The table below lists the change in volume per atom and substitution energy of 10 point defects in crystals that contain palladium, all of which I calculated with PET-MAD-S 1.6 in UPET.

| crystal | crystal structure | defect | change in volume (%) | substitution energy (eV) |
|---|---|---|---|---|
| PdTe | NiAs type | S-doped, cell of 32 atoms | −1.36 | 0.559 |
| In3Pd2 | P-3m1 | Zn-doped, cell of 30 atoms | −1.08 | 0.321 |
| Pd | fcc | Re-doped, cell of 27 atoms | −0.22 | −0.227 |
| LaPd2Sb2 | P4/nmm | Hf-doped, cell of 30 atoms | −0.15 | 3.622 |
| Cu4Pd | P4_2/m | Zn-doped, cell of 40 atoms | 0.30 | −0.724 |
| LaYZn5Pd5 | P3m1 | Al-doped, cell of 36 atoms | 0.31 | −0.181 |
| PdS | NiAs type | As-doped, +2% biaxial strain in the (0001) plane, cell of 36 atoms | 0.39 | −0.259 |
| BaZnPdSb2 | P4/nmm | Pb-doped, cell of 30 atoms | 0.47 | 0.411 |
| CuAg4PdSn2 | Pm | Zn-doped, cell of 32 atoms | 0.54 | 0.702 |
| CuPd | CsCl type | Au-doped, cell of 32 atoms | 0.56 | 0.070 |

At the top of the range for substitution energy is Hf-doped LaPd2Sb2 with 3.622 eV, and at the bottom is Zn-doped Cu4Pd with −0.724 eV. I also checked whether the change in volume per atom depends on the substitution energy, but the values in the table show no clear link.

I treated the defects as neutral, and the defect energies are given for exchange of atoms with the pure elements.